Calculations with PBEsol, carried out in VASP, give the distance to the site's neighbours and change in volume per atom of the 7 lead-doped crystals listed below.

```
crystal     crystal structure                                                                defect  mean distance to neighbours (Å)  change in volume (%)
Cs2AgBiCl6              Fm-3m                                            Pb-doped, cell of 40 atoms                             2.74                   4.4
Al3Ga2AsP4                R3m                                            Pb-doped, cell of 30 atoms                             2.67                   2.6
AgCl                rock salt                                            Pb-doped, cell of 32 atoms                             2.86                   3.5
GaInAsP                  P3m1                                            Pb-doped, cell of 36 atoms                             2.68                   1.5
Si                   I4_1/amd                                            Pb-doped, cell of 32 atoms                             2.86                   4.0
GaAlSb2                   R3m  Pb-doped, +2.4% biaxial strain in the (0001) plane, cell of 28 atoms                             2.94                   1.2
Ta2NbC3                 P-3m1                                            Pb-doped, cell of 24 atoms                             2.34                   3.4
```

Among these crystals, the largest change in volume per atom belongs to Pb-doped Cs2AgBiCl6 (4.4 %) and the smallest change in volume per atom to Pb-doped GaAlSb2 (1.2 %). Within this set, the distance to the site's neighbours and the change in volume per atom do not follow each other in any clear way. The 3 crystals that contain gallium have a mean change in volume per atom of 1.8 %, the others one of 3.8 %.